The table below gives the minimum optical phonon frequency, density and maximum zone-centre phonon frequency without LO shift of 9 crystals of four elements. All values come from SevenNet-0 calculations carried out in SevenNet 0.13.0.

```
crystal,structure,min. optical phonon at Γ (cm⁻¹),density (g/cm³),"max. phonon at Γ, no LO shift (cm⁻¹)"
Sr2NbBiO6,Pmm2,-85,5.41,747.3
Na2PNO6,Pm,26,2.12,1434.7
MgCd3Se2S2,Amm2,36,4.44,287.1
Zr5HfAgAu2,Fmm2,42,9.89,189.2
GaIn2As2N,Imm2,43,5.71,381.7
La2AlGaO6,C2/m,47,6.70,692.9
PdRu3SiGe3,Pm,53,8.94,300.8
BaLaNi2O6,P4/mmm,53,6.67,418.4
HfMoCN,I-4m2,69,11.03,645.2
```

The density and the minimum optical phonon frequency largely move together: where the density is higher, the minimum optical phonon frequency is usually higher too. One exception concerns Zr5HfAgAu2 and BaLaNi2O6: Zr5HfAgAu2 has the higher density, 9.89 g/cm³ compared with 6.67 g/cm³, but its minimum optical phonon frequency, 42 cm⁻¹, is lower than the 53 cm⁻¹ of BaLaNi2O6.

For the 4 crystals that contain oxygen, the density averages 5.22 g/cm³. The remaining crystals average 8.00 g/cm³. The density spans a range from 2.12 g/cm³ for Na2PNO6 to 11.03 g/cm³ for HfMoCN.

We follow the usual convention and print imaginary phonon frequencies as negative values. Any such value tells us that the structure is unstable as it stands.